Results for films with (001) faces: minimum direct gap, ionisation energy and electron affinity

This table covers 8 films with (001) faces. Their minimum direct gap, ionisation energy and electron affinity come from HSE06@PBE calculations run in GPAW. Before these calculations, all structures had been relaxed with r2SCAN.

```
crystal      crystal structure             film  minimum direct gap (eV)  ionisation energy (eV)  electron affinity (eV)
YN(001)              rock salt            9.7 Å                      1.4                   3.896                   2.487
PbTe(001)            rock salt           16.1 Å                      1.2                   4.822                   3.599
SiGe2(001)                C2/c  6.5 Å, H-capped                      1.8                   5.020                   3.199
RbBSe3(001)             P2_1/c            8.9 Å                      2.7                   5.196                   2.520
Si(001)                diamond  8.2 Å, H-capped                      2.2                   5.509                   3.355
HfO2(001)             P4_2/mnm            8.0 Å                      4.8                   6.437                   1.661
PbF2(001)             P4_12_12           10.0 Å                      5.3                   7.436                   2.195
MgF2(001)                 Pa-3            7.4 Å                      7.8                   9.967                   2.132
```

- Crystals with a larger minimum direct gap mostly have a higher ionisation energy as well.
- Compare YN(001) with PbTe(001): the minimum direct gap is 1.4 eV against 1.2 eV, while the ionisation energy is 3.896 eV against 4.822 eV, so YN(001) has the lower ionisation energy despite the larger minimum direct gap.
- Of all entries, MgF2(001) reaches the largest minimum direct gap (7.8 eV) and PbTe(001) the smallest (1.2 eV).